Here we look at 10 bismuth-doped crystals. For each one, the table gives the maximum gap near the Fermi level and distance to the site's neighbours as calculated with r2SCAN using the unnamed code.

| crystal | crystal structure | defect | max. gap near the Fermi level (eV) | mean distance to neighbours (Å) |
|---|---|---|---|---|
| CdGeAs2 | I-42d | Bi-doped, cell of 40 atoms | 0.20 | 2.762 |
| CdSnO3 | Pnma | Bi-doped, cell of 40 atoms | 1.15 | 2.183 |
| Mg2SiGeN4 | P2_1 | Bi-doped, cell of 32 atoms | 1.19 | 2.450 |
| Mg2Cd3Se5 | I-4m2 | Bi-doped, cell of 50 atoms | 0.98 | 2.843 |
| SiGe | zinc blende | Bi-doped, cell of 32 atoms | 0.44 | 2.656 |
| Ga4CdSb4Se | R3m | Bi-doped, cell of 40 atoms | 0.30 | 2.759 |
| Ga2Se3 | I4_1md | Bi-doped, cell of 40 atoms | 1.36 | 2.715 |
| BeCdGe2As4 | I-4 | Bi-doped, cell of 40 atoms | 0.20 | 2.818 |
| BeSiN2 | Pna2_1 | Bi-doped, cell of 64 atoms | 2.40 | 2.131 |
| AgCSN | C2/c | Bi-doped, cell of 32 atoms | 1.49 | 2.241 |

Next, compare distance to the site's neighbours and maximum gap near the Fermi level. In this table, a larger distance to the site's neighbours usually goes along with a smaller maximum gap near the Fermi level. Exceptions do occur, such as Bi-doped Mg2Cd3Se5 compared with Bi-doped CdGeAs2. With 2.843 Å against 2.762 Å, Bi-doped Mg2Cd3Se5 has the larger distance to the site's neighbours, but its maximum gap near the Fermi level (0.98 eV) is larger than that of Bi-doped CdGeAs2 (0.20 eV).